For this exercise we took 16 crystals with the rutile structure and calculated their lattice parameter a and formation energy with LDA, using SIESTA. The results are in the table.

```
crystal  a (Å)  formation energy (eV/atom)
GeS2     5.768                       -0.18
Na2O     5.136                       -1.41
SiS2     5.529                       -0.59
PbSe2    6.492                        0.17
NiO2     4.215                       -1.00
WS2      5.793                       -0.67
WO2      4.924                       -2.34
ZnF2     4.618                       -2.61
NbS2     5.971                       -1.17
IrO2     4.433                       -1.27
PbO2     4.975                       -1.14
MgF2     4.559                       -3.87
GeO2     4.402                       -1.90
SnS2     6.046                       -0.35
PbS2     6.231                       -0.02
VO2      4.506                       -2.85
```

When we sorted the crystals by lattice parameter a, the formation energy mostly rose along with it: where the lattice parameter a was larger, the formation energy was usually higher too. Not all crystals followed this. Compared with NiO2, WO2 had a larger lattice parameter a, 4.924 Å against 4.215 Å, and still a lower formation energy, -2.34 eV/atom against -1.00 eV/atom. Of all the crystals, PbSe2 had the highest formation energy (0.17 eV/atom), while MgF2 had the lowest (-3.87 eV/atom). It was also useful to average by group. For the 6 crystals that contain sulfur, the mean formation energy came to -0.50 eV/atom, compared with -1.82 eV/atom for the remaining crystals.